# Elastic constant C11, elastic constant C44 and transverse speed of sound across crystals of space group P-6

For 14 crystals of space group P-6, elastic constant C11, elastic constant C44 and transverse speed of sound were calculated with PET-OMat-S, using UPET 0.3.1. The results are tabulated below.

```
crystal,C11 (GPa),C44 (GPa),transverse speed of sound (km/s)
Ta2NbN3,504.31,188.4,3.847
HfTi5O6,375.17,163.2,4.667
Ta3Nb2VN6,468.05,160.2,3.813
HfMoN2,430.39,146.5,3.527
TaMoN2,458.22,138.4,3.293
ZrMoN2,412.92,137.0,4.130
Ta3Co3SiGe2,301.92,117.3,2.697
Ti3Co3Si2Ge,276.93,112.5,3.767
HfCrN2,372.13,105.1,3.233
Co6SiGe2,307.75,95.5,3.169
Ni6SiGe2,284.73,92.5,2.776
Mg5Co9P7,239.44,72.3,3.445
Mg5Co9As7,181.90,47.5,2.513
Ca3Ag3As2P,107.38,39.5,2.632
```

Elastic constant C11 is highest for Ta2NbN3, at 504.31 GPa, and lowest for Ca3Ag3As2P, at 107.38 GPa. The table shows a tendency for elastic constant C44 to follow elastic constant C11. Crystals with a higher elastic constant C11 mostly have a higher elastic constant C44. The tendency does not hold for TaMoN2 and HfTi5O6. Despite a higher elastic constant C11 (458.22 GPa against 375.17 GPa), TaMoN2 has a lower elastic constant C44, 138.4 GPa against 163.2 GPa.